## Calculated mean nearest-neighbour distances of crystals of space group Pmm2

For 11 crystals of space group Pmm2 we computed the mean nearest-neighbour distances at the PBEsol level in VASP. The results are given in the following table. The mean atomic mass is not a calculated result. It follows directly from the formula.

```
crystal     mean nearest-neighbour distance (Å)  mean atomic mass (u)
ZrHfV2Si4                                  2.53                  60.5
Nb2CN                                      2.18                  53.0
Sr2ZrTiO6                                  2.08                  41.0
Cu2AgAu                                    2.69                 108.0
TaInSeS                                    2.59                 101.7
Ba2SrZr3O9                                 2.23                  52.0
CdHgPBr                                    2.53                 106.0
AlGa3Sb2N2                                 2.15                  63.5
Zr2TiTaSi4                                 2.66                  65.5
Ga2InSbAsP                                 2.47                  80.3
Al3GaSb4                                   2.69                  79.7
```

- As a rule of thumb for this table, the larger the mean nearest-neighbour distance, the higher the mean atomic mass, although the trend is not strict.
- The trend does not hold for Al3GaSb4 and CdHgPBr. The mean nearest-neighbour distance is 2.69 Å for Al3GaSb4 and 2.53 Å for CdHgPBr, while the mean atomic mass is 79.7 u for Al3GaSb4, which is lower than the 106.0 u of CdHgPBr.
- Ba2SrZr3O9 is another exception: its mean nearest-neighbour distance is larger than that of AlGa3Sb2N2 (2.23 Å against 2.15 Å), yet its mean atomic mass is lower (52.0 u against 63.5 u).